## Data for crystals of space group Pm: density and volume per atom

Listed below are 17 crystals of space group Pm with their density and volume per atom. All values were computed with MACE-MPA-0 using MACE 0.3.16.

| crystal | density (g/cm³) | volume per atom (Å³) |
|---|---|---|
| Zn4TeSe2S | 4.97 | 24.199 |
| Mg3Zn5Se4S4 | 3.78 | 23.157 |
| GeSn2C | 6.57 | 20.342 |
| Mg2ZnCdS2O2 | 3.78 | 17.732 |
| ZrHfTi2Si2Ge2 | 7.06 | 16.670 |
| Pd2PtIrGe4 | 11.27 | 16.397 |
| Ti8Si5Ge3 | 5.07 | 15.182 |
| Nb3Pt4WSi4 | 12.48 | 15.022 |
| Nb3Pd4WSi4 | 9.44 | 14.666 |
| Ti2CoPdSi4 | 5.31 | 14.586 |
| NiPt5Si5Ge | 12.05 | 14.326 |
| Ti5Ni3Si8 | 4.85 | 13.684 |
| Nb3Ni4WSi4 | 8.40 | 13.341 |
| VSbO5 | 4.57 | 13.120 |
| Zn3CoO4 | 5.35 | 12.381 |
| HfSi2N4 | 5.62 | 12.265 |
| Si4GePbN8 | 4.98 | 12.005 |

- The volume per atom ranges from 12.005 Å³ for Si4GePbN8 to 24.199 Å³ for Zn4TeSe2S.
- The data show no systematic dependence of density on volume per atom.
- In g/cm³, the density is 1.6605 times the ratio of the mean atomic mass (in u) to the volume per atom (in Å³).
- Similar volume per atom does not imply similar density: Nb3Ni4WSi4 and VSbO5 have values of volume per atom of 13.341 Å³ and 13.120 Å³, yet values of density of 8.40 g/cm³ and 4.57 g/cm³.
- Down the group, the volume per atom increases at each step: Nb3Ni4WSi4 13.341 Å³, Nb3Pd4WSi4 14.666 Å³, Nb3Pt4WSi4 15.022 Å³.
- For the 3 members that contain sulfur, the mean volume per atom is 21.696 Å³. For all other members it is 14.570 Å³.